With PBE in GPAW, the volume per atom and minimum direct gap were calculated for 14 crystals of space group Cm. The results are listed in the table. Unlike the other columns, the mean atomic mass is taken from the formula. No calculation is needed for it.

```
crystal       mean atomic mass (u)  volume per atom (Å³)  minimum direct gap (eV)
Al4InAs2P3                    46.6                  22.9                    1.444
AlGa2As3                      65.2                  23.9                    0.534
Ge2TeS                        76.2                  24.6                    0.699
MgZrTa2O8                     50.5                  13.0                    3.345
AlGaSbAs                      73.3                  26.7                    0.357
Si3Sn2C5                      38.2                  12.6                    1.673
Si2Sn2SO7                     36.5                  13.5                    0.843
Si4Ge3Sn                      56.1                  23.4                    0.152
Ge4SnTe4S                     95.2                  27.6                    0.390
Ti2Pt2SeS7                    65.8                  20.2                    0.669
Rb2K2Se3S3                    58.2                  32.3                    0.959
Na3Ag3Au2Se4                  91.9                  27.0                    0.698
Si4GeC5                       24.5                  10.9                    2.009
Ge2Bi2Te5                    133.5                  33.5                    0.367
```

At the top of the range in volume per atom stands Ge2Bi2Te5, with 33.5 Å³. At the bottom stands Si4GeC5, with 10.9 Å³. In most cases, a larger volume per atom goes with a higher mean atomic mass. Exceptions may occur. Against this tendency, the mean atomic mass of Rb2K2Se3S3 (58.2 u) is lower than that of Ge2TeS (76.2 u), although Rb2K2Se3S3 has a larger volume per atom (32.3 Å³ against 24.6 Å³). If only the 4 crystals that contain silicon are taken, the mean volume per atom is 15.1 Å³. For the others, the mean is 25.2 Å³. The volumes from PBE are usually slightly too large compared with measured values. This makes the densities slightly too low.